# Computed effective electron mass, effective hole mass and band gap of selected crystals of four elements

This table covers 19 crystals of four elements. For each of them it gives the effective electron mass, effective hole mass and band gap. The values come from r2SCAN+D3(BJ) calculations run in VASP 6.6.1. The crystal structures had been relaxed with PBE+D3(BJ) before these calculations.

| crystal | structure | electron mass (mₑ) | hole mass (mₑ) | band gap (eV) |
|---|---|---|---|---|
| Sb6Te6Se2S | Cm | 0.20 | 0.09 | 0.35 |
| In4TeSe2S | Cm | 0.11 | 0.18 | 0.64 |
| In8TeSe6S | R3m | 0.11 | 0.21 | 0.72 |
| GaBAsN | P-6m2 | 0.20 | 0.21 | 0.89 |
| In4Te2SeS | Cm | 0.10 | 0.21 | 0.50 |
| Bi2Sb2Se3S3 | Pm | 0.22 | 0.26 | 0.39 |
| SnPbSbP | R3m | 0.35 | 0.27 | 0.57 |
| BiSbSe2S | R3m | 0.24 | 0.29 | 0.53 |
| GaInSeS | P6_3mc | 0.15 | 0.30 | 1.00 |
| Al4Te2SeS | P31m | 0.55 | 0.35 | 1.15 |
| Al4Te2SeS | P3 | 0.56 | 0.35 | 1.16 |
| Al2Ga5InSe8 | P3m1 | 0.55 | 0.36 | 1.25 |
| AlGaBN3 | P6_3mc | 0.33 | 0.52 | 1.85 |
| HgPbTeSe | P6_3mc | 0.38 | 0.54 | 0.57 |
| SiSnSe2S2 | Pm | 0.26 | 0.59 | 0.40 |
| GeSnSe3S | Cm | 0.32 | 0.64 | 0.38 |
| Na4SrTe2F2 | P4/mmm | 0.42 | 1.01 | 0.92 |
| Ca3Ga2Cl2O5 | I4/mmm | 0.42 | 1.43 | 3.27 |
| Sr3Ga2Cl2O5 | I4/mmm | 0.35 | 1.49 | 2.40 |

No crystal in the table exceeds the effective hole mass of Sr3Ga2Cl2O5, which is 1.49 mₑ. None falls below that of Sb6Te6Se2S, which is 0.09 mₑ. Crystals with a larger effective hole mass mostly have a larger effective electron mass as well. Sr3Ga2Cl2O5 and Al4Te2SeS (P3) go against this tendency. Sr3Ga2Cl2O5 has the larger effective hole mass, 1.49 mₑ against 0.35 mₑ. Yet its effective electron mass is smaller, 0.35 mₑ against 0.56 mₑ.